The following table contains the interlayer binding energy, layer spacing and mean nearest-neighbour distance of 8 sheets that contain indium. These values were obtained by calculation with PET-OMat-S+D3(BJ), run in UPET 0.3.1.

```
crystal,form,binding energy of the two layers (J/m²),layer spacing (Å),mean nearest-neighbour distance (Å)
AlInO3,"turned 180°, O over a deeper O",0.34,7.3823,1.98
GaInS2,"parallel, S over a deeper S",0.28,7.8540,2.45
GaInSeS,"parallel, Se over S",0.19,8.6749,2.51
InS,"turned 180°, S over S",0.17,8.7795,2.54
In2SeS,"parallel, Se over S",0.18,8.9138,2.60
GaInTeS,"turned 180°, S over a hollow",0.30,8.0817,2.60
InSe,"turned 180°, Se over Se",0.19,9.0663,2.66
InTe,"turned 180°, Te over In",0.31,8.7390,2.82
```

The largest mean nearest-neighbour distance in the table was that of InTe (2.82 Å), and the smallest was that of AlInO3 (1.98 Å). The table showed a tendency for the layer spacing to be larger in crystals where the mean nearest-neighbour distance was larger. One exception was InTe, whose mean nearest-neighbour distance of 2.82 Å was larger than the 2.60 Å of In2SeS, while its layer spacing, 8.7390 Å, was smaller than that of In2SeS, 8.9138 Å.